## Elastic constant C13, bulk modulus and elastic constant C44 across crystals of four elements

The elastic constant C13, bulk modulus and elastic constant C44 of 11 crystals of four elements were calculated with PET-OMat-S in UPET 0.3.1 and are gathered in the table that follows. The column of mean atomic masses is derived from the formulas and is independent of the calculations.

\begin{tabular}{lrrrrr}
\hline
crystal & structure & mean atomic mass (u) & C13 (GPa) & bulk modulus (GPa) & C44 (GPa) \\
\hline
Sr2CrAuO4 & P4/mmm & 61 & 30 & 98.2 & 23 \\
Cu2AuAsSe4 & P-42m & 89 & 52 & 60.0 & 8 \\
ZrInCuBi & P4/nmm & 120 & 69 & 86.6 & 20 \\
AlGaIn6N8 & P3m1 & 56 & 77 & 132.0 & 58 \\
Sr2VPtO6 & P4/mmm & 52 & 97 & 165.4 & 62 \\
TiTaMn2O6 & R3 & 43 & 100 & 145.6 & 43 \\
TiNi6SiGe5 & P-6m2 & 61 & 106 & 146.1 & 70 \\
VCo6Si3Ge3 & P6mm & 54 & 106 & 181.4 & 98 \\
ZrTiTa2Co8 & P3m1 & 81 & 109 & 180.7 & 64 \\
CoNi2PtSi8 & P4mm & 50 & 127 & 146.9 & 44 \\
TiTaMoP3 & P3m1 & 70 & 133 & 173.3 & 161 \\
\hline
\end{tabular}

The bulk modulus ranges from 60.0 GPa for Cu2AuAsSe4 to 181.4 GPa for VCo6Si3Ge3. There is a broad tendency for the bulk modulus to follow the elastic constant C44, so that a higher elastic constant C44 mostly comes with a higher bulk modulus.

Compare TiNi6SiGe5 with Sr2VPtO6. The former has the higher elastic constant C44, 70 GPa against 62 GPa, but its bulk modulus is lower, 146.1 GPa against 165.4 GPa. Averaged over the 3 crystals that contain cobalt, the bulk modulus is 169.7 GPa, against 125.9 GPa for the rest.